### Mean nearest-neighbour distance and effective electron mass of crystals of space group I-4m2

Listed here are 7 crystals of space group I-4m2 with their mean nearest-neighbour distance and effective electron mass, calculated at the LAK level using VASP.

| crystal | mean nearest-neighbour distance (Å) | electron mass (mₑ) |
|---|---|---|
| Hf2TiSiO8 | 1.787 | 1.8 |
| ThHfSi2O8 | 1.740 | 1.9 |
| Si9Sn | 2.400 | 0.3 |
| Hf2SiGeO8 | 1.759 | 0.6 |
| Mg5SeS4 | 2.467 | 0.3 |
| Hf2SiSnO8 | 1.840 | 0.6 |
| Si2C3 | 1.822 | 0.4 |

Where one crystal has a larger effective electron mass than another, its mean nearest-neighbour distance is in most cases smaller. The tendency does not hold for Hf2TiSiO8 and Hf2SiGeO8. The effective electron mass is 1.8 mₑ for Hf2TiSiO8 and 0.6 mₑ for Hf2SiGeO8, so it is larger for Hf2TiSiO8, whereas the mean nearest-neighbour distance of Hf2TiSiO8 (1.787 Å) is larger than that of Hf2SiGeO8 (1.759 Å). The mean nearest-neighbour distance ranges from 1.740 Å for ThHfSi2O8 to 2.467 Å for Mg5SeS4.